### Values of density, longitudinal speed of sound and transverse speed of sound calculated for crystals that contain zirconium

The density, longitudinal speed of sound and transverse speed of sound reported here for 10 crystals that contain zirconium are calculated values. They were obtained with MACE 0.3.16, using MACE-MPA-0.

| crystal | density (g/cm³) | longitudinal speed of sound (km/s) | transverse speed of sound (km/s) |
|---|---|---|---|
| Zr6AlGaCo (P-6) | 6.520 | 5.092 | 2.6 |
| Zr5As3C2 (R-3m) | 6.821 | 6.234 | 3.5 |
| ZrTiPb2O6 (Pmm2) | 7.323 | 3.614 | 1.8 |
| ZrTi2VSi8 (Pmm2) | 4.412 | 7.664 | 4.7 |
| ZrRuN (Pmn2_1) | 8.576 | 5.207 | 2.4 |
| Zr2Ta3NbN3 (Cm) | 11.062 | 5.649 | 2.8 |
| Zr4HfN5 (C2/m) | 8.400 | 7.124 | 3.9 |
| Zr2Sn2SeS7 (Cm) | 4.061 | 3.975 | 2.3 |
| ZrTi2NbN4 (R3m) | 6.594 | 8.147 | 4.4 |
| Zr4SeC2S (P-3m1) | 6.462 | 6.724 | 3.9 |

The highest density in the table is found for Zr2Ta3NbN3, at 11.062 g/cm³, and the lowest for Zr2Sn2SeS7, at 4.061 g/cm³. No clear relation between the density and the transverse speed of sound is apparent in this table. The density of Zr6AlGaCo is 6.520 g/cm³, close to the 6.462 g/cm³ of Zr4SeC2S, whereas the transverse speed of sound is 2.6 km/s for Zr6AlGaCo and 3.9 km/s for Zr4SeC2S. When the crystals are divided according to whether they contain nitrogen, the mean density is 8.658 g/cm³ for the 4 that do and 5.933 g/cm³ for those that do not.